# Computed density of states near the Fermi level and work function across sheets that contain sulfur

The table lists the density of states near the Fermi level and work function of 16 sheets that contain sulfur, calculated with r2SCAN in GPAW. Before these calculations, all structures had been relaxed with PBE+D3(BJ).

| crystal | form | DOS within 0.2 eV of the Fermi level (states/eV per atom) | work function (eV) |
|---|---|---|---|
| TiS2 | 4 layers | 0.08 | 5.95 |
| NbMoSe2S2 | 2 layers | 0.41 | 5.86 |
| TiSeS | parallel, Se over S | 0.19 | 5.61 |
| TaMoS4 | 2 layers | 0.43 | 6.15 |
| Ta2SiS2 | turned 180°, S over S | 0.31 | 5.23 |
| NbS2 | turned 180°, S over a hollow | 0.82 | 6.24 |
| ZrSnSe2S2 | single layer | 0.14 | 6.07 |
| ReMoS4 | single layer | 0.48 | 4.64 |
| TiTaSe2S2 | 2 layers | 0.41 | 5.21 |
| Nb2PdS6 | 2 layers | 0.16 | 5.67 |
| B2TeS2 | single layer | 0.29 | 3.70 |
| TaWS4 | 2 layers | 0.37 | 6.01 |
| VS2 | 3 layers | 0.67 | 5.61 |
| TaS2 | parallel, S over a hollow | 0.72 | 6.08 |
| Nb2CS2 | 3 layers | 0.28 | 5.71 |
| LiTa2S4 | 2 layers | 0.35 | 5.91 |

Sorting by work function gives no clear order in density of states near the Fermi level. The density of states near the Fermi level of TaWS4 is 0.37 states/eV per atom and that of TaS2 is 0.72 states/eV per atom, although their work function is nearly the same: 6.01 eV against 6.08 eV. Of all entries, NbS2 has the largest work function, 6.24 eV, and B2TeS2 the smallest, 3.70 eV.